# Phonon-limited resistivity at 300 K, density of states near the Fermi level, electron–phonon coupling constant and product of resistivity and mean free path across a set of crystals that contain titanium

The table gives calculated values of the phonon-limited resistivity at 300 K, density of states near the Fermi level, electron–phonon coupling constant and product of resistivity and mean free path for 8 crystals that contain titanium. The calculations were done in the unnamed code with r2SCAN.

| crystal | structure | resistivity from phonons at 300 K (μΩ cm) | DOS within 0.2 eV of the Fermi level (states/eV per atom) | electron–phonon coupling λ | resistivity × mean free path (×10⁻¹⁶ Ω m²) |
|---|---|---|---|---|---|
| TiAlW2 | P4/mmm | 17.45 | 0.612 | 0.39 | 10.183 |
| HfTiC | R3m | 33.55 | 0.610 | 0.44 | 12.581 |
| TiNbRhMo | F-43m | 16.28 | 0.446 | 0.28 | 15.108 |
| TiSiGe | F222 | 13.69 | 0.341 | 0.34 | 12.992 |
| ZrTiSi3Ge | C2 | 14.61 | 0.333 | 0.38 | 12.876 |
| TiNbN2 | Pmm2 | 36.23 | 0.587 | 0.51 | 11.286 |
| TiCu4Ru | F-43m | 79.98 | 0.979 | 0.44 | 16.046 |
| TiMoSi4 | C2/m | 15.02 | 0.305 | 0.30 | 14.184 |

Looking at the density of states near the Fermi level, the two ends of the range are TiCu4Ru with 0.979 states/eV per atom and TiMoSi4 with 0.305 states/eV per atom. The density of states near the Fermi level and the phonon-limited resistivity at 300 K seem to follow each other: in most cases, a crystal with a higher density of states near the Fermi level also has a higher phonon-limited resistivity at 300 K. An exception is TiAlW2: its density of states near the Fermi level is higher than that of TiNbN2 (0.612 states/eV per atom against 0.587 states/eV per atom), yet its phonon-limited resistivity at 300 K is lower (17.45 μΩ cm against 36.23 μΩ cm). The 3 crystals that contain silicon have a mean density of states near the Fermi level of 0.326 states/eV per atom, while the others have a mean density of states near the Fermi level of 0.647 states/eV per atom.